This table covers 10 crystals of space group P6_3/mmc. For each one it gives the density, formation energy and volume per atom. We calculated these with MACE-MPA-0, using MACE.

\begin{tabular}{lrrr}
\hline
crystal & density (g/cm³) & formation energy (eV/atom) & volume per atom (Å³) \\
\hline
SnO2 & 2.78 & -1.36 & 30.027 \\
Ti2Al & 4.09 & -0.33 & 16.587 \\
SrInSn & 5.68 & -0.52 & 31.289 \\
YAlCo3Si & 6.28 & -0.55 & 14.130 \\
LaVGe3 & 7.04 & -0.58 & 19.232 \\
Co2Si & 7.47 & -0.39 & 10.815 \\
Ni2SbTe2 & 7.52 & -0.29 & 21.845 \\
ZnMoN2 & 7.68 & -0.15 & 10.239 \\
CoNi3 & 8.93 & 0.01 & 10.927 \\
Fe2Pb & 10.98 & 0.58 & 16.070 \\
\hline
\end{tabular}

The density is highest for Fe2Pb, at 10.98 g/cm³. It is lowest for SnO2, at 2.78 g/cm³. The formation energy and the density tend to rise together. A crystal with a higher formation energy usually has a higher density too. An exception is Ti2Al. Its formation energy is higher than that of LaVGe3, at -0.33 eV/atom against -0.58 eV/atom. Its density is lower, though, at 4.09 g/cm³ against 7.04 g/cm³.